### Volume per atom and lattice parameter c of crystals of space group P4/mbm that contain boron

The rows hold 6 crystals of space group P4/mbm that contain boron. Their volume per atom and lattice parameter c are calculated values, obtained with MACE-MPA-0 in MACE 0.3.16.

| crystal | volume per atom (Å³) | c (Å) |
|---|---|---|
| MnCr2B2 | 8.8 | 2.918 |
| MnW2B2 | 10.5 | 3.170 |
| MnMo2B2 | 10.5 | 3.194 |
| Nb2MnB2 | 11.4 | 3.303 |
| Mo3B2 | 11.4 | 3.201 |
| Zr2FeB2 | 12.6 | 3.424 |

The largest lattice parameter c belongs to Zr2FeB2 (3.424 Å), and the smallest lattice parameter c to MnCr2B2 (2.918 Å). Sort the rows by lattice parameter c, and the volume per atom mostly rises along with it. Going down a group gives MnCr2B2 2.918 Å, MnMo2B2 3.194 Å, MnW2B2 3.170 Å. The lattice parameter c does not keep to one direction.